Computed maximum gap near the Fermi level and substitution energy of aluminium-doped crystals that contain oxygen

r2SCAN calculations in VASP gave the maximum gap near the Fermi level and substitution energy listed here for 9 aluminium-doped crystals that contain oxygen.

| crystal | crystal structure | defect | max. gap near the Fermi level (eV) | substitution energy (eV) |
|---|---|---|---|---|
| GaAgO2 | R-3m | Al-doped, cell of 52 atoms | 1.16 | -3.055 |
| SiGeO4 | Cmmm | Al-doped, cell of 48 atoms | 4.03 | 0.787 |
| GaBiTeO6 | P312 | Al-doped, cell of 54 atoms | 2.85 | -3.183 |
| WSnO5 | C2 | Al-doped, cell of 28 atoms | 1.92 | -1.716 |
| Mg2Zn3O5 | R3m | Al-doped, cell of 30 atoms | 1.74 | -2.450 |
| Mg3CdO4 | P-4m2 | Al-doped, cell of 32 atoms | 2.05 | -0.597 |
| Pt2Bi2O7 | Fd-3m | Al-doped, cell of 44 atoms | 1.00 | -6.014 |
| Mg2ZnO3 | P2/m | Al-doped, cell of 48 atoms | 3.30 | -1.175 |
| HfPbO3 | R3c | Al-doped, cell of 30 atoms | 2.06 | -0.354 |

The maximum gap near the Fermi level ranged from 1.00 eV for Al-doped Pt2Bi2O7 to 4.03 eV for Al-doped SiGeO4. In most pairs of crystals, the one with the higher substitution energy also had the larger maximum gap near the Fermi level. Against this tendency, Al-doped WSnO5 had a higher substitution energy than Al-doped GaBiTeO6 (-1.716 eV and -3.183 eV) but a smaller maximum gap near the Fermi level (1.92 eV and 2.85 eV).

All defects were treated as neutral, with energies referred to atoms exchanged with the pure elements.